The following table gives the lattice parameter a and density of states near the Fermi level of 8 crystals of space group I4/mmm that contain arsenic, as calculated in GPAW 26.7.0 with LDA.

| crystal | a (Å) | DOS within 0.2 eV of the Fermi level (states/eV per atom) |
|---|---|---|
| NbAs2 | 3.3763 | 0.45 |
| BaFe2As2 | 3.8707 | 0.64 |
| CaNi2As2 | 3.9912 | 0.46 |
| BaRu2As2 | 4.1154 | 0.34 |
| CaRu2As2 | 4.1346 | 0.30 |
| BaCo2As2 | 3.7952 | 0.97 |
| CaFe2As2 | 3.8998 | 0.48 |
| CaPd2As2 | 4.2447 | 0.36 |

The lattice parameter a ranges from 3.3763 Å for NbAs2 to 4.2447 Å for CaPd2As2. The density of states near the Fermi level and the lattice parameter a mostly move in opposite directions. A crystal with a higher density of states near the Fermi level usually has a smaller lattice parameter a. Comparing BaFe2As2 with NbAs2 shows an exception. The density of states near the Fermi level of BaFe2As2 is higher (0.64 states/eV per atom against 0.45 states/eV per atom), while its lattice parameter a is larger (3.8707 Å against 3.3763 Å). The 4 crystals that contain calcium have a mean lattice parameter a of 4.0676 Å. For the others, the mean is 3.7894 Å.